### Computed band gap and c-axis lattice thermal conductivity at 300 K for a set of crystals of three elements

Using PBEsol calculations run in VASP, the band gap and c-axis lattice thermal conductivity at 300 K were determined for 7 crystals of three elements. The results are shown below.

| crystal | band gap (eV) | c-axis lattice thermal conductivity at 300 K (W/(m K)) |
|---|---|---|
| Al3SbP2 (I-4m2) | 0.9 | 14.73 |
| KZnSb (P-6m2) | 0.5 | 0.84 |
| KTlO2 (R-3m) | 0.9 | 2.87 |
| Li6SeS2 (I4/mmm) | 3.0 | 5.45 |
| Cd2TeSe (I-42d) | 0.5 | 4.72 |
| MgZnS2 (I-42d) | 2.7 | 13.00 |
| Hg3Se2S (P3m1) | 0.0 | 0.73 |

Of the crystals listed, Al3SbP2 has the highest c-axis lattice thermal conductivity at 300 K (14.73 W/(m K)), while the lowest c-axis lattice thermal conductivity at 300 K belongs to Hg3Se2S (0.73 W/(m K)). The band gap and the c-axis lattice thermal conductivity at 300 K broadly rise together. Where the band gap is larger, the c-axis lattice thermal conductivity at 300 K is usually higher too. The trend does not hold for every pair. For Li6SeS2 the band gap is 3.0 eV, larger than the 0.9 eV of Al3SbP2, but the c-axis lattice thermal conductivity at 300 K of Li6SeS2 is 5.45 W/(m K), which is lower than the 14.73 W/(m K) found for Al3SbP2. Compared with measurement, band gaps from PBEsol are usually too small.